For 10 crystals of space group C2/m, density of states near the Fermi level, formation energy and volume per atom were calculated with r2SCAN, using VASP. The table gives the results.

| crystal | DOS within 0.2 eV of the Fermi level (states/eV per atom) | formation energy (eV/atom) | volume per atom (Å³) |
|---|---|---|---|
| InAg | 0.30 | 0.01 | 20.963 |
| Ta5Ag3 | 0.81 | 0.43 | 17.766 |
| Ag3W5 | 0.68 | 0.70 | 16.350 |
| Al5Ag | 0.34 | 0.01 | 16.165 |
| TaNbRe2 | 0.51 | -0.23 | 16.146 |
| TiNbAl6 | 0.32 | -0.46 | 15.676 |
| Cd3Os4Si3 | 0.65 | 0.08 | 15.171 |
| CoNiRu | 1.15 | 0.14 | 11.802 |
| Zr2Ti3N5 | 0.40 | -1.93 | 10.609 |
| Hf2Ti2VN5 | 0.34 | -1.83 | 10.306 |

Density of states near the Fermi level and formation energy tend to rise together. A higher density of states near the Fermi level usually comes with a higher formation energy. The tendency does not always hold. For Zr2Ti3N5, the density of states near the Fermi level is higher than for InAg (0.40 states/eV per atom against 0.30 states/eV per atom), and still its formation energy is lower (-1.93 eV/atom against 0.01 eV/atom).

Mean density of states near the Fermi level: 0.35 states/eV per atom for the 3 crystals that contain titanium, 0.63 states/eV per atom for the others. Of all entries, CoNiRu shows the highest density of states near the Fermi level (1.15 states/eV per atom) and InAg the lowest (0.30 states/eV per atom).